# Mean nearest-neighbour distance and surface energy for a set of films that contain phosphorus

We report calculated mean nearest-neighbour distance and surface energy for 10 films that contain phosphorus. Calculations used MACE-MPA-0 in MACE 0.3.16.

| crystal | crystal structure | film | mean nearest-neighbour distance (Å) | surface energy (J/m²) |
|---|---|---|---|---|
| InBP2(11-20) | R3m | 7.3 Å | 2.0862 | 0.054 |
| In5Sb3AsP(11-20) | R3m | 4.5 Å | 2.6761 | 0.333 |
| AlIn2As2P(010) | Cm | 4.2 Å | 2.4352 | 0.477 |
| InP(110) | zinc blende | 22.8 Å | 2.5669 | 0.565 |
| Al2InP3(100) | Cmc2_1 | 12.0 Å | 2.3847 | 0.728 |
| NiSi2P3(100) | Imm2 | 7.0 Å | 2.2205 | 0.816 |
| VP(10-10) | NiAs type | 5.4 Å | 2.3720 | 1.570 |
| Mn2CoNiP2(100) | Pmn2_1 | 6.8 Å | 2.2613 | 1.830 |
| CrP(010) | Pnma | 4.5 Å | 2.2894 | 1.906 |
| Nb2AsP(010) | Imm2 | 8.6 Å | 2.5221 | 2.146 |

Nb2AsP(010) has the highest surface energy in the table (2.146 J/m²), and InBP2(11-20) has the lowest surface energy (0.054 J/m²). Within this table, surface energy does not follow mean nearest-neighbour distance in any evident way.